**Table of maximum zone-centre phonon frequency without LO shift and formation energy for crystals that contain zinc**

This entry collects maximum zone-centre phonon frequency without LO shift and formation energy for 12 crystals that contain zinc. The values come from PBEsol calculations carried out in VASP 6.6.1.

```
crystal              max. phonon at Γ, no LO shift (cm⁻¹)  formation energy (eV/atom)
ZnSb (Pbca)                                        204.23                      0.0088
ZnCd2Pt (P4/mmm)                                   187.18                     -0.1240
ZrZn2 (cubic Laves)                                275.80                     -0.3101
Ac2ZnSn (Heusler)                                  115.25                     -0.4487
Zn3Te2Se (P3m1)                                    216.93                     -0.4602
SrZn2Sb2 (P-3m1)                                   170.70                     -0.4632
CdZnS2 (P4/mmm)                                    288.40                     -0.4845
Zn2BeSe3 (I-4m2)                                   509.45                     -0.6866
MgZnTeSe (P3m1)                                    273.96                     -0.7835
Mg2Zn3TeS4 (R3m)                                   384.15                     -0.8576
Zn2SeO (P-4m2)                                     448.99                     -0.9560
MgZnPF (P-6m2)                                     376.54                     -1.3232
```

Of the crystals listed, Zn2BeSe3 has the highest maximum zone-centre phonon frequency without LO shift (509.45 cm⁻¹) and Ac2ZnSn the lowest (115.25 cm⁻¹). Where the formation energy is higher, the maximum zone-centre phonon frequency without LO shift is usually lower, although the relation is not strict. The tendency does not hold for ZnSb and Ac2ZnSn. Although ZnSb has a higher formation energy (0.0088 eV/atom, against -0.4487 eV/atom for Ac2ZnSn), its maximum zone-centre phonon frequency without LO shift of 204.23 cm⁻¹ is higher than the 115.25 cm⁻¹ of Ac2ZnSn. The 4 crystals that contain selenium have a mean maximum zone-centre phonon frequency without LO shift of 362.33 cm⁻¹. For the remainder the mean is 250.28 cm⁻¹.

Not all of these crystals need be possible to make. Calculations like these do not decide that, and some exist only on paper.